For 15 crystals of the Cu3Au type, the Young's modulus, lattice parameter a and bulk modulus were calculated in UPET 0.3.1 with PET-OMat-S, and the table collects the results.

| crystal | Young's modulus (GPa) | a (Å) | bulk modulus (GPa) |
|---|---|---|---|
| PrTl3 | 37.5 | 4.87 | 42.98 |
| Fe3Ru | 243.7 | 3.57 | 116.23 |
| CuRu3 | 243.2 | 3.78 | 245.64 |
| AgMo3 | 218.8 | 3.99 | 203.50 |
| Pd3Pt | 124.0 | 3.94 | 181.20 |
| AgRh3 | 203.5 | 3.90 | 192.31 |
| Cu3Ru | 149.7 | 3.69 | 155.98 |
| NiPd3 | 145.8 | 3.85 | 158.46 |
| Cd3Ni | 44.1 | 4.18 | 90.87 |
| Ru3Ge | 69.3 | 3.84 | 231.80 |
| Ta3Cu | 75.3 | 4.07 | 178.73 |
| CaAg3 | 24.2 | 4.41 | 53.87 |
| ScSi3 | 74.5 | 3.96 | 73.40 |
| Mg3Pd | 57.0 | 4.21 | 60.78 |
| Ni3Cu | 208.0 | 3.53 | 192.44 |

A higher Young's modulus tended to go with a higher bulk modulus. A counterexample was Fe3Ru compared with Ru3Ge. Its Young's modulus of 243.7 GPa exceeded the 69.3 GPa of Ru3Ge, but its bulk modulus of 116.23 GPa was lower than the 231.80 GPa of Ru3Ge. At the top of the range in bulk modulus stood CuRu3 with 245.64 GPa, and at the bottom PrTl3 with 42.98 GPa.